Calculated mean nearest-neighbour distance and minimum direct gap of films that contain zinc

This table contains mean nearest-neighbour distance and minimum direct gap of 12 films that contain zinc, computed at the PBEsol level with VASP.

| crystal | crystal structure | film | mean nearest-neighbour distance (Å) | minimum direct gap (eV) |
|---|---|---|---|---|
| Zn3SbP5(001) | – | 14 Å, Sb at the surface | 2.2544 | 1.7 |
| Zn3TeSeS(100) | Imm2 | 4.0 Å | 2.3386 | 1.9 |
| KLiZnS2(100) | I-4m2 | 5.9 Å | 2.4388 | 1.5 |
| ZnCd2SeS2(100) | I-4m2 | 6.1 Å | 2.4193 | 1.5 |
| HgZnTe2(11-20) | R3m | 4.4 Å | 2.6146 | 1.7 |
| ZnS(110) | zinc blende | 17.0 Å | 2.2939 | 2.3 |
| ZnSiN2(11-20) | P3m1 | 9.1 Å | 1.7645 | 1.1 |
| Mg2Zn2SeS3(11-20) | P3m1 | 7.9 Å | 2.3321 | 2.7 |
| MgZnO2(11-20) | P-6m2 | 3.5 Å | 1.9342 | 2.8 |
| Zn3CdO4(010) | Cm | 6.6 Å | 1.9364 | 1.1 |
| Zn2PI(11-20) | R3m | 8.1 Å | 2.3615 | 1.9 |
| MgZn2HgS4(11-20) | P3m1 | 9.8 Å | 2.3437 | 1.8 |

The 3 crystals that contain magnesium have a mean minimum direct gap of 2.4 eV, against 1.6 eV for the remaining crystals. No clear relation between the minimum direct gap and the mean nearest-neighbour distance is seen in this table.